### Calculated transverse speed of sound and shear modulus of crystals of space group R3m that contain nitrogen

Using UPET 0.3.1 and PET-OMAD-S, we calculated the transverse speed of sound and shear modulus for 9 crystals of space group R3m that contain nitrogen, and the table shows the results.

\begin{tabular}{lrr}
\hline
crystal & transverse speed of sound (km/s) & shear modulus (GPa) \\
\hline
AlGa3InN5 & 3.9 & 86.84 \\
Ga7As3N4 & 2.7 & 42.19 \\
AlIn4N5 & 2.9 & 55.07 \\
TiWCN & 3.9 & 167.64 \\
Ga8SbP5N2 & 2.8 & 36.95 \\
Ti2NbN2 & 3.8 & 90.53 \\
YSc2GaN4 & 4.0 & 90.39 \\
Ti3Ta2Nb2N7 & 3.8 & 132.14 \\
CuRh2N2Cl2 & 2.3 & 34.64 \\
\hline
\end{tabular}

Of all the crystals here, TiWCN has the highest shear modulus (167.64 GPa) and CuRh2N2Cl2 the lowest (34.64 GPa). Here transverse speed of sound and shear modulus go hand in hand. Where the transverse speed of sound is higher, the shear modulus is usually higher too.

AlGa3InN5 and Ti2NbN2 go against this trend. AlGa3InN5 has the higher transverse speed of sound (3.9 km/s against 3.8 km/s), yet its shear modulus is lower, at 86.84 GPa against 90.53 GPa. Split the table in two. The 3 crystals that contain titanium average 130.10 GPa in shear modulus, the others 57.68 GPa.